The table lists 14 crystals of space group R3m with their Debye temperature, formation energy, elastic constant C11 and Young's modulus, calculated with PET-OMAD-S in UPET.

```
crystal       elastic Debye temperature (K)  formation energy (eV/atom)  C11 (GPa)  Young's modulus (GPa)
Zr3Ta2Nb2N7                          538.48                     -1.4990     425.38                    333
Ti3Ta2Nb2N7                          579.71                     -1.4990     450.65                    343
Zr3CN                                477.54                     -1.2224     298.95                    214
HfSi4GeN8                            850.33                     -0.9362     527.65                    434
Nb3CN                                441.26                     -0.8318     378.24                    205
Ta5Nb3C8                             520.22                     -0.6681     479.96                    377
Zn4CdSe4S                            257.45                     -0.6559      98.85                     67
Cd5Te2Se2S                           175.94                     -0.4768      70.63                     40
Zn3Be2Te3Se2                         268.26                     -0.4704      97.18                     74
Ga3In2As2P3                          305.41                     -0.2626     115.52                     86
Ga5AsP2N2                            400.88                     -0.2034     158.97                    125
AuSbTeSe                             183.11                     -0.0764     112.00                     61
Si8GeSn                              427.03                      0.0631     139.97                    105
Si7GeSn2                             361.54                      0.1012     123.10                     90
```

- The 3 crystals that contain tantalum have a mean formation energy of -1.2220 eV/atom, the others one of -0.4520 eV/atom.
- The Debye temperature and the formation energy tend to move in opposite directions: a higher Debye temperature usually means a lower formation energy.
- For Si8GeSn and Zn4CdSe4S, the Debye temperature is 427.03 K and 257.45 K, and the formation energy is 0.0631 eV/atom and -0.6559 eV/atom. Here the crystal with the higher Debye temperature has the higher formation energy, against the tendency.
- Si7GeSn2 and Cd5Te2Se2S form a further exception: Si7GeSn2 has the higher Debye temperature (361.54 K against 175.94 K), yet its formation energy of 0.1012 eV/atom is higher than the -0.4768 eV/atom of Cd5Te2Se2S.